Maximum atomic spin moments of crystals that contain gadolinium

We report the maximum atomic spin moments of 11 crystals that contain gadolinium. The values were obtained from WC calculations in FLEUR. Before these calculations, the structures were relaxed with PBE, which is a different method. The mean atomic mass follows from the formula alone and does not come from the calculations.

| crystal | structure | mean atomic mass (u) | max. spin moment of an atom (μB) |
|---|---|---|---|
| GdInAu | P-62m | 156 | 6.960 |
| GdY | R-3m | 123 | 7.092 |
| GdMn2Sb2 | P-3m1 | 102 | 6.950 |
| GdGa2Cu | Cmmm | 90 | 6.977 |
| Gd2AlCo2As | P4mm | 89 | 7.005 |
| GdGa2Ni | Cmmm | 89 | 6.959 |
| GdPd2P2 | I4/mmm | 86 | 6.883 |
| GdInN2 | R-3m | 75 | 6.900 |
| Gd2CuO4 | I4/mmm | 63 | 6.896 |
| GdGaO3 | R3c | 55 | 6.910 |
| GdScO3 | Pnma | 50 | 6.906 |

There is a tendency for the mean atomic mass to be higher where the maximum atomic spin moment is larger. GdGaO3 and GdPd2P2 run against this tendency. GdGaO3 has the larger maximum atomic spin moment of the two (6.910 μB against 6.883 μB), yet its mean atomic mass is lower (55 u against 86 u). A similar maximum atomic spin moment does not guarantee a similar mean atomic mass. GdInAu and GdGa2Ni have a maximum atomic spin moment of 6.960 μB and 6.959 μB but a mean atomic mass of 156 u and 89 u. Of all crystals listed, GdY has the largest maximum atomic spin moment (7.092 μB), while GdPd2P2 has the smallest maximum atomic spin moment (6.883 μB). A mean maximum atomic spin moment of 6.904 μB is found for the 3 crystals that contain oxygen, while the other crystals average 6.966 μB.